The table lists the shear modulus and mean nearest-neighbour distance of 6 crystals that contain tin, calculated with PBEsol in SIESTA.

| crystal | shear modulus (GPa) | mean nearest-neighbour distance (Å) |
|---|---|---|
| K4SnP2 (R-3m) | 8 | 2.97 |
| CdSnAs2 (R-3m) | 29 | 2.83 |
| Si9Sn (I-4m2) | 55 | 2.39 |
| SnC (zinc blende) | 85 | 2.20 |
| HfSnO4 (Cmmm) | 90 | 2.08 |
| SiSnC2 (R3m) | 117 | 1.96 |

Sorting the table by mean nearest-neighbour distance and by shear modulus gives sequences that are exact reverses of each other. Values of the mean nearest-neighbour distance range from 1.96 Å for SiSnC2 to 2.97 Å for K4SnP2.